The following table gives calculated values of volume per atom, band gap, effective electron mass and shear modulus for 14 crystals that contain gallium. The calculations were carried out in Quantum ESPRESSO 7.5 at the PBE level.

```
crystal,structure,volume per atom (Å³),band gap (eV),electron mass (mₑ),shear modulus (GPa)
Li2AlGaO4,C2/m,8.7,4.538,0.461,83
AlGaCu2O4,C2/m,10.8,1.270,0.527,68
AlGaCu2O4,P-3m1,10.8,1.208,0.529,68
Al5GaN6,P31m,10.8,3.624,0.285,118
Al5GaN6,R3,10.8,3.564,0.278,117
ScGaO3,R32,11.0,3.676,0.428,78
MgGa4CdO8,F-43m,11.4,2.188,0.234,62
GaBiO3,cubic perovskite,11.9,1.261,0.205,89
YAlGaN3,Cm,13.1,2.431,0.692,67
LiGaF4,P-43m,13.1,5.553,0.741,13
GaP,R-3m,21.0,0.807,0.261,50
Al2GaAs2P,I-4m2,22.6,1.302,0.123,43
GaIn2P3,Cmc2_1,24.4,0.808,0.064,36
GaInCdSe4,I-4,28.2,1.101,0.122,17
```

The shear modulus and the volume per atom broadly move in opposite directions, so that crystals whose shear modulus is higher usually have a smaller volume per atom. One pair that departs from this trend is GaBiO3 and AlGaCu2O4 (C2/m). Although the shear modulus of GaBiO3 is higher (89 GPa compared with 68 GPa), its volume per atom of 11.9 Å³ is larger than the 10.8 Å³ found for AlGaCu2O4 (C2/m).